We calculated the maximum gap near the Fermi level and distance to the site's neighbours of 8 point defects in crystals that contain mercury at the r2SCAN level with the unnamed plane-wave code. The values are listed in the table below.

| crystal | crystal structure | defect | max. gap near the Fermi level (eV) | mean distance to neighbours (Å) |
|---|---|---|---|---|
| MgCd2Hg2Te5 | I-4m2 | Bi-doped, cell of 30 atoms | 0.35 | 2.83 |
| HgP4 | P2_1/c | Si-doped, cell of 30 atoms | 0.77 | 2.25 |
| Mg2Zn2HgSe5 | I-4m2 | P-doped, cell of 50 atoms | 1.40 | 2.47 |
| AlCuHg2S4 | I-4 | In-doped, cell of 40 atoms | 0.46 | 2.54 |
| ZnCdHgS3 | Cm | As-doped, cell of 36 atoms | 0.85 | 2.56 |
| Hg3S2Cl2 | I2_13 | As-doped, cell of 28 atoms | 1.06 | 2.51 |
| Cu2HgSiTe4 | I-42m | Ge-doped, cell of 40 atoms | 0.22 | 2.63 |
| Cd5HgSeS5 | P31m | 6.67% As | 0.72 | 2.60 |

The maximum gap near the Fermi level and the distance to the site's neighbours are inversely correlated in this set: a larger maximum gap near the Fermi level is mostly accompanied by a smaller distance to the site's neighbours. As-doped Hg3S2Cl2 and Si-doped HgP4 provide a counterexample. The maximum gap near the Fermi level of As-doped Hg3S2Cl2 is larger (1.06 eV against 0.77 eV), but the distance to the site's neighbours of As-doped Hg3S2Cl2 is larger (2.51 Å against 2.25 Å). The distance to the site's neighbours ranges from 2.25 Å for Si-doped HgP4 to 2.83 Å for Bi-doped MgCd2Hg2Te5.